## Mean nearest-neighbour distance and surface energy across films that contain aluminium

Calculations with SevenNet-l3i5 in SevenNet gave the mean nearest-neighbour distance and surface energy listed here. The table holds 16 films that contain aluminium.

| crystal | crystal structure | film | mean nearest-neighbour distance (Å) | surface energy (J/m²) |
|---|---|---|---|---|
| LaYAl6(11-20) | P-6m2 | 12.9 Å | 2.8476 | 0.8 |
| MgAl2(11-20) | P-3m1 | 5.9 Å | 2.7793 | 0.6 |
| Li2AlGa2As(11-20) | P3m1 | 8.5 Å | 2.6228 | 0.5 |
| TiNbAl2Ru4(10-10) | R-3m | 6.2 Å | 2.5322 | 2.4 |
| CrAlMo(110) | I4mm | 8.7 Å | 2.5314 | 1.9 |
| AlRu3(010) | Immm | 4.3 Å | 2.5308 | 2.1 |
| Al3NiCuPt(110) | P4mm | 6.3 Å | 2.5292 | 1.1 |
| GaAlAs2(100) | Pmn2_1 | 8.0 Å | 2.4592 | 0.6 |
| Al3NiRu(100) | I4mm | 9.2 Å | 2.4521 | 2.0 |
| Al3NiCu(11-20) | P-3m1 | 4.1 Å | 2.4406 | 1.3 |
| Cr2Al(110) | I4/mmm | 8.3 Å | 2.4218 | 2.7 |
| AlGa2As3(11-20) | P3m1 | 4.1 Å | 2.4214 | 0.5 |
| AlGa2AsP2(11-20) | P3m1 | 3.9 Å | 2.3361 | 0.6 |
| Sr2AlO4(100) | I4/mmm | 9.4 Å | 2.0881 | 0.9 |
| AlGaInN3(100) | P2_1 | 4.9 Å | 1.9217 | 1.4 |
| AlAgO2(11-20) | R-3m | 7.2 Å | 1.9112 | 1.1 |

In this table, surface energy and mean nearest-neighbour distance show no clear relation. 3 crystals here contain ruthenium. Their mean surface energy is 2.2 J/m². For the others, it is 1.1 J/m².